# Crystals of space group P-6: net spin moment per atom, density of states near the Fermi level and mean nearest-neighbour distance

I ran PBEsol calculations in VASP 6.6.1 for 9 crystals of space group P-6. The table gives their net spin moment per atom, density of states near the Fermi level and mean nearest-neighbour distance.

| crystal | net moment per atom (μB) | DOS within 0.2 eV of the Fermi level (states/eV per atom) | mean nearest-neighbour distance (Å) |
|---|---|---|---|
| Mn3Ni3AsP2 | 0.8 | 0.631 | 2.268 |
| Ti3Co3Si2Ge | 0.0 | 0.780 | 2.396 |
| Mn3Pd3AsP2 | 1.1 | 0.740 | 2.426 |
| Nb3Co3Si2Ge | 0.1 | 0.843 | 2.432 |
| Ti3V3Si2Ge | 0.2 | 1.062 | 2.494 |
| Zr3Co3SiGe2 | 0.1 | 0.721 | 2.516 |
| EuLuCl6 | 0.8 | 0.953 | 2.769 |
| SmLuCl6 | 0.6 | 1.073 | 2.774 |
| LaNdCl6 | 0.4 | 0.934 | 2.880 |

LaNdCl6 comes out with the largest mean nearest-neighbour distance, 2.880 Å. At the other end is Mn3Ni3AsP2, with 2.268 Å. Crystals with a larger mean nearest-neighbour distance mostly have a higher density of states near the Fermi level as well. It is a tendency, not a strict rule. Compare Zr3Co3SiGe2 with Ti3Co3Si2Ge. Zr3Co3SiGe2 has the larger mean nearest-neighbour distance of the two, 2.516 Å against 2.396 Å. Its density of states near the Fermi level is still lower, 0.721 states/eV per atom against 0.780 states/eV per atom. Another exception is LaNdCl6 compared with Ti3V3Si2Ge. LaNdCl6 has the larger mean nearest-neighbour distance, at 2.880 Å against 2.494 Å. Its density of states near the Fermi level is nonetheless lower, at 0.934 states/eV per atom against 1.062 states/eV per atom for Ti3V3Si2Ge. Ti3V3Si2Ge has a mean nearest-neighbour distance of 2.494 Å and Zr3Co3SiGe2 one of 2.516 Å, nearly the same. The density of states near the Fermi level is 1.062 states/eV per atom for Ti3V3Si2Ge but 0.721 states/eV per atom for Zr3Co3SiGe2.